**Distance to the site's neighbours and change in volume per atom in point defects in crystals that contain arsenic**

For 7 point defects in crystals that contain arsenic, the distance to the site's neighbours and change in volume per atom given below were calculated with rev-vdW-DF2, using VASP 6.6.1.

| crystal | crystal structure | defect | mean distance to neighbours (Å) | change in volume (%) |
|---|---|---|---|---|
| BAs | P-6m2 | 5.56% Ge | 1.9732 | -0.572 |
| CrAsBr | P3m1 | S-doped, cell of 27 atoms | 2.2736 | -3.945 |
| As | R-3m | 6.25% Pb, +2.4% biaxial strain in the (0001) plane | 2.8115 | 4.346 |
| WAsI | Pm | 25% Nb | 2.8417 | 2.994 |
| Ge2As2Te5 | P-3m1 | Sb-doped, cell of 36 atoms | 2.8927 | -1.442 |
| Ge2BiAsTe5 | P3m1 | 20% Br | 3.1067 | 2.484 |
| Ge2SbAsTe5 | P3m1 | 5% I | 3.2094 | 0.511 |

As with 6.25% Pb has the largest change in volume per atom in the table, 4.346 %. The smallest value, -3.945 %, belongs to S-doped CrAsBr. The change in volume per atom does not vary in any consistent way with the distance to the site's neighbours among these crystals.